For 14 crystals of space group Fm-3m that contain germanium, density and volume per atom were computed at the PBE level with the unnamed plane-wave code, as listed below. Mean atomic mass needs no calculation. The formula fixes it.

```
crystal     density (g/cm³)  volume per atom (Å³)  mean atomic mass (u)
Pt6IrGe                19.3                  15.5                 179.4
WGe2                    9.5                  19.2                 109.7
AuGe7                   7.6                  19.3                  88.2
OsGe7                   4.9                  29.5                  87.3
TiGeSn2Se6              5.4                  25.5                  83.2
NiPdGe6                 7.3                  17.2                  75.1
Y3Ge6S                  4.9                  24.8                  73.5
LiGe6As8                4.0                  28.5                  69.5
AlGe6S                  3.4                  30.4                  61.9
Ge3N                    6.2                  15.5                  58.0
Ge3P4                   3.1                  25.8                  48.8
K3Ge                    2.0                  40.1                  47.5
Ca7Ge                   2.0                  36.4                  44.1
Sr2ZrGeO6               5.6                  12.8                  43.5
```

As a rule, the entries with higher densities show smaller volumes per atom. WGe2 and Sr2ZrGeO6 go against this: WGe2 has the higher density (9.5 g/cm³ against 5.6 g/cm³), yet its volume per atom is larger, 19.2 Å³ against 12.8 Å³. WGe2 has the larger volume per atom but is still the denser of the two. The reason is its mean atomic mass: 109.7 u against 43.5 u for Sr2ZrGeO6. Density is mean atomic mass over volume per atom, so the heavier atoms outweigh the extra room. PBE tends to overestimate volumes slightly. The densities are therefore usually slightly below the measured ones.